We calculate the Young's modulus, elastic constant C33 and elastic constant C11 of 10 crystals of space group P3m1 with EAM, using LAMMPS 22 Jul 2025, and collect the values in the table below.

```
crystal    Young's modulus (GPa)  C33 (GPa)  C11 (GPa)
Fe2NiAg                   100.93      202.4        155
NiAg                      101.17      200.6        163
Al3Cu4Ag3                  85.55      158.7        164
Fe2NiPd                   111.96      217.4        201
Co5CuAg6                  122.89      220.9        206
Co11Pd3                   155.08      290.5        258
Co5Ni2Pt3                 158.47      293.5        263
Co3PdPt2                  179.64      319.6        320
Fe3CoNiPt                 201.47      358.1        353
CoPdPt                    191.73      356.9        356
```

Ranking the crystals by Young's modulus and by elastic constant C33 gives broadly similar orders, with a higher Young's modulus usually meaning a higher elastic constant C33. NiAg departs from this tendency: its Young's modulus is higher than that of Fe2NiAg (101.17 GPa against 100.93 GPa), yet its elastic constant C33 is lower (200.6 GPa against 202.4 GPa). Fe3CoNiPt has the highest Young's modulus in the table, at 201.47 GPa, and Al3Cu4Ag3 the lowest, at 85.55 GPa. For the 4 crystals that contain platinum, the mean Young's modulus comes to 182.83 GPa. The remaining crystals average 112.93 GPa.